## Calculated surface energy and mean nearest-neighbour distance of films that contain molybdenum

We calculated the surface energy and mean nearest-neighbour distance for 14 films that contain molybdenum with PBEsol in GPAW. The results are given in the table.

```
crystal         crystal structure    film  surface energy (J/m²)  mean nearest-neighbour distance (Å)
W3Mo2(001)                   C2/m  10.0 Å                    3.7                                 2.64
WMo2(001)                  I4/mmm  14.1 Å                    3.6                                 2.67
W3Mo(010)                    Immm   6.7 Å                    3.5                                 2.67
Nb3Co2Mo(110)                Fmm2   8.5 Å                    3.0                                 2.47
Nb2WMo3(010)                 Cmm2   4.5 Å                    2.9                                 2.56
MoGe2(001)                   Pnma  17.1 Å                    2.4                                 2.57
CoMoSi(110)          half-Heusler   3.9 Å                    2.4                                 2.25
TiMoSi2(010)               P2_1/m   9.9 Å                    2.3                                 2.45
Ti3MoN2(010)                 Imm2   4.1 Å                    2.0                                 2.00
Mo2AsP(100)                Pmn2_1   4.9 Å                    2.0                                 2.42
MoN(110)                   I4/mmm   8.0 Å                    2.0                                 2.00
VMoGe4(100)                P2_1/m  12.6 Å                    2.0                                 2.55
ReMoTe2S2(110)               Imm2  10.0 Å                    0.6                                 2.45
BaMoS4(001)                I4_1/a   4.1 Å                    0.2                                 2.34
```

On the whole, the mean nearest-neighbour distance was larger where the surface energy was higher. For CoMoSi(110) compared with VMoGe4(100), the tendency was reversed. The surface energy was 2.4 J/m² against 2.0 J/m², while the mean nearest-neighbour distance was 2.25 Å against 2.55 Å, so CoMoSi(110) had the higher surface energy and still the smaller mean nearest-neighbour distance. We split the table into the 4 crystals that contain tungsten and the others. The mean surface energy was 3.4 J/m² for the first group and 1.9 J/m² for the second. Of all entries, W3Mo2(001) had the highest surface energy (3.7 J/m²) and BaMoS4(001) the lowest surface energy (0.2 J/m²).